**A look at band gaps in crystals of space group Imm2**

For 12 crystals of space group Imm2, we calculated the band gaps with HSE06, using the unnamed code, and gathered the results in the table. These calculations start from structures that had already been relaxed with another method, PBEsol. One property here is not a result of the calculations at all: the mean atomic mass follows from the formula alone.

| crystal | mean atomic mass (u) | band gap (eV) |
|---|---|---|
| TiZn2Ni2SiO8 | 32 | 4.45 |
| Ga2InAs3 | 80 | 0.94 |
| HfSiGeSnO8 | 44 | 3.80 |
| AlGaInSb3 | 96 | 1.00 |
| Zn2GeO3 | 42 | 1.64 |
| Zn2CdO3 | 49 | 1.71 |
| MnCoSn2 | 88 | 0.00 |
| AlGaInAs3 | 73 | 1.33 |
| In2BP3 | 56 | 0.92 |
| TiTaWC3 | 75 | 0.00 |
| AlInBAs3 | 63 | 0.90 |
| Hf2GeSnO8 | 56 | 3.76 |

On average, the band gap is 3.07 eV for the 5 crystals that contain oxygen and 0.73 eV for the others. A larger band gap mostly comes with a lower mean atomic mass. The trend does not hold for AlGaInSb3 and TiTaWC3. With 1.00 eV against 0.00 eV, AlGaInSb3 is the one whose band gap is larger, but its mean atomic mass is higher (96 u against 75 u). Not all of these crystals are necessarily real. Calculations of this kind do not show which ones can be made, and a few exist only on paper.